Computed band gap, ionisation energy and electron affinity for films with (001) faces

The table gives the band gap, ionisation energy and electron affinity calculated for 10 films with (001) faces. The calculations were performed with Quantum ESPRESSO 7.5 at the PBE level. The atomic positions and cell parameters had been optimized with PBEsol before these calculations were performed.

| crystal | crystal structure | film | band gap (eV) | ionisation energy (eV) | electron affinity (eV) |
|---|---|---|---|---|---|
| BaH2(001) | Pnma | 11.6 Å | 2.58 | 3.68 | 1.092 |
| MgO(001) | – | 8 Å, Mg at the surface | 3.61 | 5.22 | 1.618 |
| CsCl(001) | rock salt | 3.5 Å | 4.43 | 5.66 | 1.228 |
| HfGeO4(001) | P2/c | 9.9 Å | 2.64 | 5.70 | 3.066 |
| TiGeO4(001) | P-42_1m | 17.6 Å | 1.57 | 5.73 | 4.159 |
| ZrHfO4(001) | – | 7 Å, O at the surface | 3.71 | 5.78 | 2.073 |
| TaAlO4(001) | C2/m | 12.3 Å | 3.93 | 6.83 | 2.898 |
| ZrO2(001) | P2_1/c | 10.4 Å | 3.58 | 7.01 | 3.425 |
| SiO2(001) | rutile | 5.4 Å | 4.27 | 7.94 | 3.662 |
| SiGeO4(001) | P-42_1m | 5.6 Å | 2.88 | 8.01 | 5.129 |

Crystals with a higher ionisation energy tend to have a larger electron affinity as well. Contrary to this tendency, ZrHfO4(001) has a higher ionisation energy than HfGeO4(001) (5.78 eV against 5.70 eV), while its electron affinity is smaller (2.073 eV against 3.066 eV).